### Table of band gaps for crystals of space group Imm2

Table lists 8 crystals of space group Imm2 with band gaps, calculated with GLLB-SC in GPAW. Geometry from a prior relaxation with PBE. The mean atomic mass column comes from the formula, not from the calculations. Calculations like these say nothing about whether each crystal can actually be made. Some of them exist only on paper.

| crystal | band gap (eV) | mean atomic mass (u) |
|---|---|---|
| ZnCd4Te5 | 1.3 | 115.3 |
| Zn2CdSe3 | 1.7 | 80.0 |
| Zn2CdSeS2 | 2.2 | 64.4 |
| MgCd2SeS2 | 2.7 | 65.4 |
| Zn2CdS3 | 2.9 | 56.6 |
| ScAlGaN3 | 3.5 | 30.6 |
| SrZrAl2O6 | 6.3 | 32.9 |
| CaHfAl2O6 | 7.1 | 36.9 |

The largest band gap belongs to CaHfAl2O6 (7.1 eV) and the smallest to ZnCd4Te5 (1.3 eV). In most rows a higher mean atomic mass goes with a smaller band gap. Exception: CaHfAl2O6 has the higher mean atomic mass (36.9 u vs 30.6 u for ScAlGaN3), but its band gap is larger (7.1 eV vs 3.5 eV). 5 crystals contain cadmium. Their mean band gap is 2.2 eV, against 5.6 eV for the rest.